The values in the following table, the band gap and volume per atom of 18 crystals of space group Cm that contain oxygen, were obtained from PBE calculations in CP2K 2026.2. These results say nothing about whether every crystal listed can be synthesised, and some are known only as computed structures.

| crystal | band gap (eV) | volume per atom (Å³) |
|---|---|---|
| Y2HfGeO7 | 4.260 | 15.41 |
| ScAlO3 | 3.884 | 11.43 |
| SiGeN2O | 3.323 | 13.08 |
| La2LuScO6 | 3.285 | 15.98 |
| ZrTa2CdO8 | 3.204 | 13.35 |
| Y2VInO7 | 3.037 | 16.00 |
| LaNb2AlO8 | 3.020 | 14.95 |
| HfCdO3 | 2.063 | 12.78 |
| CaZn3O4 | 1.300 | 13.68 |
| TaIn2SbO8 | 1.085 | 13.47 |
| Mg2Zn3CdO6 | 1.073 | 13.22 |
| AlIn3O6 | 0.843 | 12.90 |
| CdSiO3 | 0.720 | 11.69 |
| Bi3SbAsClO4 | 0.688 | 19.91 |
| HfTi2NbO8 | 0.000 | 13.34 |
| TiSiAs2O | 0.000 | 17.90 |
| CuSn5O6 | 0.000 | 19.55 |
| TaNbW2S2O6 | 0.000 | 13.32 |

The comparison of SiGeN2O with TaNbW2S2O6 shows that a similar volume per atom (13.08 Å³ and 13.32 Å³) does not imply a similar band gap (3.323 eV and 0.000 eV). Sorting the crystals by volume per atom leaves their band gap without any recognisable pattern.